The outward shift of the neighbours, maximum shift of a host atom and maximum atomic spin moment of 17 point defects in crystals that contain lanthanum were calculated with PBEsol by means of the unnamed code. The values are reported in the table below.

| crystal | crystal structure | defect | mean outward shift of neighbours (Å) | max. shift of a host atom (Å) | max. spin moment of an atom (μB) |
|---|---|---|---|---|---|
| LaNi5 | P6/mmm | Ni vacancy (6-fold site), cell of 35 atoms | 0.006 | 0.20 | 0.32 |
| LaCoSi | P4/nmm | Si-on-Co antisite, cell of 24 atoms | 0.106 | 0.11 | 0.45 |
| RbLaS2 | R-3m | La vacancy, cell of 27 atoms | 0.267 | 0.27 | 0.30 |
| La2Ti2O7 | Fd-3m | Ti vacancy, cell of 43 atoms | 0.283 | 0.32 | 0.37 |
| LaMnSi2 | Cmcm | La vacancy, cell of 31 atoms | −0.040 | 0.10 | 1.81 |
| LaCrAsS | P4/nmm | Cr-on-As antisite, cell of 32 atoms | −0.253 | 0.25 | 2.84 |
| LaScO3 | Pnma | Sc vacancy, cell of 39 atoms | 0.111 | 0.22 | 0.27 |
| LaTaSi2O8 | I-4m2 | La vacancy, cell of 47 atoms | −0.023 | 0.14 | 0.18 |
| LaTbCo4 | F-43m | Co-on-Tb antisite, cell of 24 atoms | −0.072 | 0.10 | 5.77 |
| LaFeBi2O6 | R3 | O vacancy (4-fold site), cell of 29 atoms | −0.036 | 0.76 | 3.47 |
| CsLaS2 | R-3m | La vacancy, +2% biaxial strain in the (0001) plane, cell of 27 atoms | 0.402 | 0.41 | 0.28 |
| LaCe2O3 | P-3m1 | Ce vacancy, cell of 23 atoms | 0.102 | 0.13 | 0.30 |
| LaH2F | P6/mmm | F vacancy, cell of 31 atoms | 0.045 | 0.42 | 0.05 |
| LiLa2FeO6 | R-3 | Fe-on-Li antisite, cell of 40 atoms | −0.061 | 0.09 | 3.30 |
| LaNdTe6 | – | Nd vacancy, sheet, cell of 31 atoms | −0.042 | 0.15 | 3.12 |
| Ba2LaNbO6 | I4/m | La vacancy, cell of 39 atoms | 0.006 | 0.64 | 0.49 |
| La2O3 | P-3m1 | La vacancy, cell of 29 atoms | 0.333 | 0.90 | 0.29 |

The maximum atomic spin moment ranges from 0.05 μB for the F vacancy in LaH2F to 5.77 μB for the Co-on-Tb antisite in LaTbCo4. In general, a larger outward shift of the neighbours is accompanied by a smaller maximum atomic spin moment, although the relation is not strict.

The tendency does not hold for the Ti vacancy in La2Ti2O7 and the La vacancy in LaTaSi2O8. Here the Ti vacancy in La2Ti2O7 has the larger outward shift of the neighbours (0.283 Å, against −0.023 Å for the La vacancy in LaTaSi2O8), but its maximum atomic spin moment, 0.37 μB, is larger than the 0.18 μB found for the La vacancy in LaTaSi2O8. A further exception is provided by the La vacancy in RbLaS2 and the F vacancy in LaH2F. The larger outward shift of the neighbours is found for the La vacancy in RbLaS2 (0.267 Å against 0.045 Å), yet its maximum atomic spin moment of 0.30 μB is larger than the 0.05 μB obtained for the F vacancy in LaH2F.